## Crystals that contain platinum and their mean nearest-neighbour distance, density and formation energy

This table covers 12 crystals that contain platinum. For each crystal it gives the mean nearest-neighbour distance, density and formation energy. The values come from calculations with PBE in VASP. These calculations do not settle whether each crystal can be made. Several may exist only on paper.

| crystal | mean nearest-neighbour distance (Å) | density (g/cm³) | formation energy (eV/atom) |
|---|---|---|---|
| PtRuSiGe (Pmc2_1) | 2.445 | 10.9 | -0.509 |
| Al2CoPt (Imm2) | 2.524 | 9.7 | -0.759 |
| Ti2AlPt2P (R3m) | 2.550 | 8.6 | -0.888 |
| YPt2Si2 (I4/mmm) | 2.558 | 10.2 | -1.031 |
| Pt3Bi2Se2 (I2_13) | 2.571 | 11.8 | -0.310 |
| YPt2Si2 (P4/nmm) | 2.580 | 10.2 | -1.093 |
| NiPt (CsCl type) | 2.585 | 15.8 | -0.016 |
| Cu6AgPt (P-6m2) | 2.609 | 10.8 | -0.037 |
| Fe3Pt3Sb2As (P-6) | 2.624 | 12.0 | 0.089 |
| MnFe2Pt3 (P4/mmm) | 2.695 | 14.5 | -0.256 |
| ZnCdPt2 (P4/mmm) | 2.728 | 14.7 | -0.435 |
| GaPt6Pb (P4/mmm) | 2.783 | 18.2 | -0.262 |

As a rule, a larger mean nearest-neighbour distance goes with a higher density in this table. Not every pair follows the trend. For YPt2Si2 (I4/mmm), the mean nearest-neighbour distance is 2.558 Å and the density is 10.2 g/cm³. For PtRuSiGe, they are 2.445 Å and 10.9 g/cm³. So YPt2Si2 (I4/mmm) has the larger mean nearest-neighbour distance but the lower density. Cu6AgPt and Pt3Bi2Se2 also depart from the tendency: Cu6AgPt has the larger mean nearest-neighbour distance (2.609 Å against 2.571 Å), yet its density is lower (10.8 g/cm³ against 11.8 g/cm³).